## Table of density of states near the Fermi level and work function for films with (111) faces

This entry collects the density of states near the Fermi level and work function of 7 films with (111) faces. The values are results of LDA calculations performed with VASP. Structural relaxation preceded these calculations and was carried out with PBE.

```
crystal,crystal structure,film,DOS within 0.2 eV of the Fermi level (states/eV per atom),work function (eV)
Ni3Pt(111),Cu3Au type,8.4 Å,1.9,5.577
Ni(111),fcc,16.3 Å,1.9,5.435
Ta(111),bcc,22.0 Å,1.3,4.126
VPt3(111),Cu3Au type,4.5 Å,1.0,5.814
CoSi2(111),fluorite,9.3 Å,0.7,5.376
YPb3(111),Cu3Au type,14.1 Å,0.6,3.972
Au(111),fcc,12.0 Å,0.3,5.640
```

Comparison of the density of states near the Fermi level with the work function reveals no consistent tendency in either direction.